The table below lists the maximum gap near the Fermi level and maximum shift of a host atom of 6 point defects in crystals that contain cadmium, as calculated with PBE+D3(BJ) in VASP.

| crystal | crystal structure | defect | max. gap near the Fermi level (eV) | max. shift of a host atom (Å) |
|---|---|---|---|---|
| Cd2I3Cl | R-3m | Cl-on-I antisite, cell of 24 atoms | 2.0 | 0.12 |
| CdH2O2 | P-3m1 | H interstitial, +1% biaxial strain in the (0001) plane, cell of 46 atoms | 1.5 | 0.83 |
| CdHgI4 | P-4m2 | H interstitial, cell of 25 atoms | 1.4 | 0.28 |
| CdHg3I3Br5 | Pmm2 | Hg interstitial, cell of 25 atoms | 1.2 | 1.10 |
| ZnCdP2S6 | C2 | P vacancy, cell of 29 atoms | 0.6 | 1.68 |
| Cd2Hg2I5Cl3 | Pmm2 | I interstitial, cell of 25 atoms | 0.2 | 1.97 |

A larger maximum shift of a host atom is generally accompanied by a smaller maximum gap near the Fermi level in this table. Consider, as a counterexample, the H interstitial in CdH2O2 and the H interstitial in CdHgI4. The maximum shift of a host atom is 0.83 Å for the H interstitial in CdH2O2 and 0.28 Å for the H interstitial in CdHgI4, whereas the maximum gap near the Fermi level is 1.5 eV and 1.4 eV, so the maximum gap near the Fermi level of the H interstitial in CdH2O2 is larger despite its larger maximum shift of a host atom. The largest maximum shift of a host atom in the table belongs to the I interstitial in Cd2Hg2I5Cl3 (1.97 Å), the smallest to the Cl-on-I antisite in Cd2I3Cl (0.12 Å).